Electron affinity and ionisation energy for a set of films that contain tin

The electron affinity and ionisation energy given here for 13 films that contain tin were calculated, with HSE06@PBE as the method and GPAW 26.7.0 as the code. We did not relax the structures with the same method: that step was done with PBEsol.

| crystal | crystal structure | film | electron affinity (eV) | ionisation energy (eV) |
|---|---|---|---|---|
| Si2Sn(11-20) | P3m1 | 8.2 Å, H-capped | 3.21 | 4.979 |
| Sn2PbTe2Se(11-20) | P3m1 | 4.4 Å | 3.44 | 4.855 |
| Ge2SnTe2Se(11-20) | P3m1 | 4.2 Å | 3.77 | 4.696 |
| GeSnSeS(11-20) | R3m | 6.0 Å | 3.86 | 4.673 |
| PbSnS2(10-10) | R-3m | 7.1 Å | 4.02 | 5.259 |
| SrSnS3(010) | Pnma | 7.7 Å | 4.16 | 6.090 |
| Sn2SeS3(110) | Imm2 | 5.2 Å | 4.36 | 6.326 |
| HfSnS4(110) | Imma | 5.1 Å | 4.49 | 6.615 |
| ZrSnS4(110) | Imma | 10.3 Å | 4.81 | 6.800 |
| MgSn2O5(001) | Cmcm | 15.3 Å | 5.22 | 7.880 |
| ZnSnO3(001) | C2/m | 11.8 Å | 5.90 | 9.142 |
| GeSnO4(110) | I4_1md | 9.2 Å | 6.06 | 9.437 |
| Sn3PbO8(100) | Cmmm | 10.2 Å | 6.78 | 8.440 |

The largest electron affinity belongs to Sn3PbO8(100), at 6.78 eV. The smallest belongs to Si2Sn(11-20), at 3.21 eV. In most cases, the crystal with the larger electron affinity also has the higher ionisation energy. An example that does not fit is GeSnSeS(11-20), whose electron affinity (3.86 eV) is larger than that of Si2Sn(11-20) (3.21 eV), although its ionisation energy (4.673 eV) is lower than that of Si2Sn(11-20) (4.979 eV). Averaged over the 4 crystals that contain oxygen, the electron affinity is 5.99 eV. For the rest it is 4.01 eV.